Crystals of space group Amm2: density of states near the Fermi level, density, formation energy and volume per atom

The density of states near the Fermi level, density, formation energy and volume per atom given here for 10 crystals of space group Amm2 are computed values. They come from PBEsol calculations carried out with VASP 6.6.1.

| crystal | DOS within 0.2 eV of the Fermi level (states/eV per atom) | density (g/cm³) | formation energy (eV/atom) | volume per atom (Å³) |
|---|---|---|---|---|
| GaIn3Sb3N | 0.3 | 5.997 | 0.0931 | 27.47 |
| TaPtSi4 | 0.4 | 9.442 | -0.2318 | 14.32 |
| HfCoSi4 | 0.5 | 7.046 | -0.3681 | 13.74 |
| CoNiB2 | 0.5 | 7.501 | -0.3764 | 7.71 |
| NbMoSi4 | 0.6 | 5.937 | -0.3583 | 14.04 |
| ZrMoH | 0.6 | 8.030 | -0.1512 | 12.97 |
| Cr2TeSe | 0.7 | 6.676 | -0.0751 | 19.31 |
| PtWMo2 | 0.8 | 15.579 | -0.0860 | 15.21 |
| Co3NiSi2 | 0.9 | 7.738 | -0.3992 | 10.43 |
| TiTaNb2Co4 | 0.9 | 10.108 | -0.2224 | 13.35 |

The formation energy of GaIn3Sb3N is the highest in this set, at 0.0931 eV/atom. At the other end, Co3NiSi2 has a formation energy of -0.3992 eV/atom. Crystals with a higher formation energy tend to have a larger volume per atom. The trend is not strict.

Compare ZrMoH with NbMoSi4. The formation energy is -0.1512 eV/atom for ZrMoH and -0.3583 eV/atom for NbMoSi4. The volume per atom, however, is 12.97 Å³ for ZrMoH and 14.04 Å³ for NbMoSi4, so that of ZrMoH is smaller. Splitting the table helps here. The 4 crystals that contain cobalt average -0.3415 eV/atom in formation energy, and the rest average -0.1349 eV/atom.